**Arsenic-doped crystals: substitution energy, change in volume per atom and distance to the site's neighbours**

For 6 arsenic-doped crystals, the substitution energy, change in volume per atom and distance to the site's neighbours were calculated with VASP 6.6.1 at the PBE+D3(BJ) level and are given in the table.

```
crystal    crystal structure                                                                defect  substitution energy (eV)  change in volume (%)  mean distance to neighbours (Å)
PtTe2              CdI2 type                                            As-doped, cell of 27 atoms                     0.245                  -1.2                            2.577
Mo2TeSe3                P3m1    As-doped, −3% biaxial strain in the (0001) plane, cell of 24 atoms                     1.392                  -1.8                            2.528
TaNbW2Se8               Pmm2                                            As-doped, cell of 24 atoms                     1.667                  -0.5                            2.590
WMo3Se5S3               P3m1                                            As-doped, cell of 36 atoms                     1.703                  -0.2                            2.534
TaMoSe2S2               P3m1  As-doped, −1.5% biaxial strain in the (0001) plane, cell of 24 atoms                     1.930                  -1.0                            2.542
W2Se3S                  P3m1                                            As-doped, cell of 24 atoms                     1.945                   0.1                            2.534
```

The change in volume per atom ranges from -1.8 % for As-doped Mo2TeSe3 to 0.1 % for As-doped W2Se3S. The change in volume per atom and the substitution energy tend to increase together: crystals with a larger change in volume per atom mostly have a higher substitution energy. As-doped PtTe2 has a larger change in volume per atom than As-doped Mo2TeSe3 (-1.2 % against -1.8 %), but its substitution energy is lower (0.245 eV against 1.392 eV). Averaged over the 3 crystals that contain tungsten, the change in volume per atom is -0.2 %, compared with -1.3 % for the remaining crystals. All defects are taken as neutral. Their energies refer to atoms exchanged with the pure elements.